# Calculated density of states near the Fermi level, mean nearest-neighbour distance, work function and layer spacing for sheets that contain tellurium

The following table gives the density of states near the Fermi level, mean nearest-neighbour distance, work function and layer spacing for 10 sheets that contain tellurium. These values come from rev-vdW-DF2 calculations carried out in Quantum ESPRESSO.

```json
[
  {"crystal": "In2GeTe4", "form": "2 layers", "DOS within 0.2 eV of the Fermi level (states/eV per atom)": 0.278, "mean nearest-neighbour distance (Å)": 2.925, "work function (eV)": 5.3, "layer spacing (Å)": 13.32},
  {"crystal": "TiPbTe3", "form": "2 layers", "DOS within 0.2 eV of the Fermi level (states/eV per atom)": 0.565, "mean nearest-neighbour distance (Å)": 2.876, "work function (eV)": 5.1, "layer spacing (Å)": 10.98},
  {"crystal": "Ta2Te", "form": "2 layers", "DOS within 0.2 eV of the Fermi level (states/eV per atom)": 0.727, "mean nearest-neighbour distance (Å)": 2.882, "work function (eV)": 4.0, "layer spacing (Å)": 10.95},
  {"crystal": "Ti2PTe2", "form": "3 layers", "DOS within 0.2 eV of the Fermi level (states/eV per atom)": 0.467, "mean nearest-neighbour distance (Å)": 2.598, "work function (eV)": 5.1, "layer spacing (Å)": 9.59},
  {"crystal": "PtTe", "form": "parallel, Te over Pt", "DOS within 0.2 eV of the Fermi level (states/eV per atom)": 0.569, "mean nearest-neighbour distance (Å)": 2.636, "work function (eV)": 4.8, "layer spacing (Å)": 7.21},
  {"crystal": "CuTe", "form": "2 layers", "DOS within 0.2 eV of the Fermi level (states/eV per atom)": 0.366, "mean nearest-neighbour distance (Å)": 2.604, "work function (eV)": 4.7, "layer spacing (Å)": 7.13},
  {"crystal": "TiMoTe4", "form": "2 layers", "DOS within 0.2 eV of the Fermi level (states/eV per atom)": 0.677, "mean nearest-neighbour distance (Å)": 2.751, "work function (eV)": 5.3, "layer spacing (Å)": 6.93},
  {"crystal": "HfTe2", "form": "2 layers", "DOS within 0.2 eV of the Fermi level (states/eV per atom)": 0.268, "mean nearest-neighbour distance (Å)": 2.882, "work function (eV)": 4.9, "layer spacing (Å)": 6.72},
  {"crystal": "TiTe2", "form": "5 layers", "DOS within 0.2 eV of the Fermi level (states/eV per atom)": 0.493, "mean nearest-neighbour distance (Å)": 2.769, "work function (eV)": 5.1, "layer spacing (Å)": 6.56},
  {"crystal": "CoTe2", "form": "3 layers", "DOS within 0.2 eV of the Fermi level (states/eV per atom)": 0.583, "mean nearest-neighbour distance (Å)": 2.553, "work function (eV)": 5.1, "layer spacing (Å)": 5.58}
]
```

No systematic trend connects the work function with the density of states near the Fermi level in the table.